### Crystals that contain aluminium compared by transverse speed of sound, Poisson's ratio and Young's modulus

Calculations with GFN1-xTB in tblite 0.8.0 supplied the transverse speed of sound, Poisson's ratio and Young's modulus for the 12 crystals that contain aluminium listed here.

```json
[
  {"crystal": "Al4AsP3", "structure": "Cm", "transverse speed of sound (km/s)": 3.640, "Poisson's ratio": 0.281, "Young's modulus (GPa)": 92},
  {"crystal": "AlGa3InAsP4", "structure": "Cm", "transverse speed of sound (km/s)": 2.970, "Poisson's ratio": 0.282, "Young's modulus (GPa)": 90},
  {"crystal": "Al5As2P3", "structure": "R3m", "transverse speed of sound (km/s)": 3.395, "Poisson's ratio": 0.289, "Young's modulus (GPa)": 87},
  {"crystal": "Al2Ga2AsP3", "structure": "Amm2", "transverse speed of sound (km/s)": 3.160, "Poisson's ratio": 0.263, "Young's modulus (GPa)": 86},
  {"crystal": "AlGaAsP", "structure": "Pm", "transverse speed of sound (km/s)": 2.975, "Poisson's ratio": 0.278, "Young's modulus (GPa)": 86},
  {"crystal": "AlGa2In2P5", "structure": "R3m", "transverse speed of sound (km/s)": 2.886, "Poisson's ratio": 0.300, "Young's modulus (GPa)": 84},
  {"crystal": "AlGa3InAs3P2", "structure": "Cm", "transverse speed of sound (km/s)": 2.598, "Poisson's ratio": 0.295, "Young's modulus (GPa)": 80},
  {"crystal": "Al2GaAs3", "structure": "P3m1", "transverse speed of sound (km/s)": 2.577, "Poisson's ratio": 0.304, "Young's modulus (GPa)": 74},
  {"crystal": "Al2Ga2SbAs2P", "structure": "Aem2", "transverse speed of sound (km/s)": 2.470, "Poisson's ratio": 0.318, "Young's modulus (GPa)": 70},
  {"crystal": "AlGa3O6", "structure": "R3", "transverse speed of sound (km/s)": 2.131, "Poisson's ratio": 0.417, "Young's modulus (GPa)": 69},
  {"crystal": "Al2Ga2SbAs3", "structure": "Cm", "transverse speed of sound (km/s)": 2.272, "Poisson's ratio": 0.323, "Young's modulus (GPa)": 64},
  {"crystal": "Al3Ga2InAs4P2", "structure": "P1", "transverse speed of sound (km/s)": 2.382, "Poisson's ratio": 0.307, "Young's modulus (GPa)": 63}
]
```

Of all the entries, Al4AsP3 shows the highest Young's modulus and Al3Ga2InAs4P2 the lowest: 92 GPa against 63 GPa. A higher transverse speed of sound usually goes along with a higher Young's modulus, although the pattern is not strict.

The trend fails for Al2Ga2AsP3 against AlGa3InAsP4: Al2Ga2AsP3 leads in transverse speed of sound (3.160 km/s against 2.970 km/s), but its Young's modulus is lower (86 GPa against 90 GPa). For the 9 members of the table that contain phosphorus, the mean Young's modulus comes to 82 GPa. The other crystals reach a mean of 69 GPa.